### Results on volume per atom and density for crystals of space group Pm-3m

So far, 14 crystals of space group Pm-3m have been calculated with PBE in VASP, and their volume per atom and density are listed in the table. Mean atomic masses were taken from the formulas, not from the calculations. With PBE, calculated volumes tend to be slightly too large, and densities accordingly slightly too low.

| crystal | volume per atom (Å³) | mean atomic mass (u) | density (g/cm³) |
|---|---|---|---|
| MgTe4 | 38.2 | 106.94 | 4.6 |
| Gd | 34.7 | 157.25 | 7.5 |
| CsCu6 | 27.2 | 73.46 | 4.5 |
| Ho3RuP | 26.9 | 125.37 | 7.7 |
| CaPd3I | 25.5 | 97.25 | 6.3 |
| Te4O | 24.0 | 105.28 | 7.3 |
| RbPd3As | 23.1 | 95.93 | 6.9 |
| Ti3Ta5 | 19.8 | 131.04 | 11.0 |
| Ge3P5 | 17.0 | 46.59 | 4.5 |
| TiB4 | 14.8 | 18.22 | 2.1 |
| BiO4 | 14.6 | 54.60 | 6.2 |
| MoC4 | 13.4 | 28.80 | 3.6 |
| ReF4 | 12.3 | 52.44 | 7.1 |
| YbB6 | 10.0 | 33.99 | 5.6 |

Crystals with a larger volume per atom mostly have a higher mean atomic mass as well, though not in every case. For CsCu6 and Ti3Ta5, things go the other way: CsCu6 leads in volume per atom with 27.2 Å³ against 19.8 Å³, but its mean atomic mass is lower, at 73.46 u compared with 131.04 u. One more exception appears for TiB4 and ReF4. Even though TiB4 has the larger volume per atom, 14.8 Å³ versus 12.3 Å³ for ReF4, the mean atomic mass of TiB4 is lower, with 18.22 u versus 52.44 u. The largest volume per atom in the table belongs to MgTe4, at 38.2 Å³, and the smallest to YbB6, at 10.0 Å³.